Calculated values of formation energy and band gap: crystals of space group Cmcm that contain selenium

Listed here are 9 crystals of space group Cmcm that contain selenium together with their formation energy and band gap, as calculated in VASP 6.6.1 at the r2SCAN level. The mean atomic mass column is derived from the formula, not from the calculations.

| crystal | formation energy (eV/atom) | band gap (eV) | mean atomic mass (u) |
|---|---|---|---|
| CsLuCdSe3 | -1.55 | 2.67 | 109.5 |
| CsAuSe | -0.90 | 2.07 | 136.3 |
| CsYHgSe3 | -1.46 | 1.84 | 109.9 |
| MnSeO4 | -1.22 | 1.12 | 33.0 |
| BiSbSe4 | -0.08 | 0.50 | 107.8 |
| CuAgSe | -0.11 | 0.16 | 83.5 |
| CsInSe | -0.59 | 0.15 | 108.9 |
| Cu2Se | -0.09 | 0.00 | 68.7 |
| CaSe4S | -0.55 | 0.00 | 64.7 |

- Among the 4 crystals that contain caesium, the band gap averages 1.68 eV. Among the remaining crystals it averages 0.36 eV.
- Crystals with a larger band gap generally have a lower formation energy, though not without exception.
- The tendency does not hold for BiSbSe4 and CaSe4S. Although BiSbSe4 has a larger band gap (0.50 eV, against 0.00 eV for CaSe4S), its formation energy of -0.08 eV/atom is higher than the -0.55 eV/atom of CaSe4S.